### Mean nearest-neighbour distance and maximum atomic spin moment in a set of crystals of space group Imm2 that contain nickel

What follows is a table of mean nearest-neighbour distance and maximum atomic spin moment for 11 crystals of space group Imm2 that contain nickel, computed with PBE in VASP.

```
crystal,mean nearest-neighbour distance (Å),max. spin moment of an atom (μB)
CrNiTe2,2.698,3.089
FeNiPt,2.596,2.903
CoNiPt,2.571,1.867
Fe2Co2Ni,2.494,2.632
Fe2CoNi2,2.489,2.654
CoNi2Cu4,2.483,1.622
Al2CoNi,2.477,0.495
FeCoNi,2.474,2.582
Fe2CoNi,2.468,2.463
Co3NiCu,2.453,1.688
ZnCdNiO3,2.020,1.536
```

Of all entries, CrNiTe2 shows the largest maximum atomic spin moment, 3.089 μB, and Al2CoNi the smallest, 0.495 μB. In general, a larger maximum atomic spin moment comes with a larger mean nearest-neighbour distance in this table. Not every crystal follows the trend. For Fe2CoNi the maximum atomic spin moment is 2.463 μB, larger than the 1.622 μB of CoNi2Cu4, and still its mean nearest-neighbour distance (2.468 Å) is smaller than that of CoNi2Cu4 (2.483 Å). Mean maximum atomic spin moment: 2.647 μB for the 5 crystals that contain iron, 1.716 μB for all the others.